The table below gives the density of states near the Fermi level, work function and surface energy of 11 films with (0001) faces, calculated with PBE in GPAW.

| crystal | crystal structure | film | DOS within 0.2 eV of the Fermi level (states/eV per atom) | work function (eV) | surface energy (J/m²) |
|---|---|---|---|---|---|
| NbC(0001) | P6_3/mmc | 6.7 Å | 0.31 | 3.633 | 1.741 |
| Al3Pt2(0001) | P-3m1 | 5.2 Å | 0.32 | 4.415 | 1.381 |
| Cu(0001) | hcp | 14.9 Å | 0.35 | 4.830 | 1.240 |
| NbSi2(0001) | P6_422 | 4.4 Å | 0.62 | 4.346 | 2.108 |
| TaSi2(0001) | P6_422 | 11.0 Å | 0.74 | 4.199 | 2.348 |
| Co(0001) | P6_3/mmc | 14.1 Å | 0.88 | 4.962 | 2.098 |
| ZnPd3(0001) | P6_3/mmc | 6.8 Å | 1.12 | 4.940 | 1.223 |
| TaW3(0001) | R-3m | 4.6 Å | 1.15 | 3.791 | 3.427 |
| Rh3W(0001) | P6_3/mmc | 6.6 Å | 1.44 | 5.178 | 2.403 |
| Ti(0001) | P6/mmm | 4.7 Å | 1.74 | 3.978 | 2.517 |
| Lu(0001) | hcp | 13.7 Å | 2.31 | 3.341 | 1.163 |

The highest density of states near the Fermi level in the table belongs to Lu(0001), at 2.31 states/eV per atom, and the lowest to NbC(0001), at 0.31 states/eV per atom. No clear pattern links the density of states near the Fermi level to the surface energy in these data.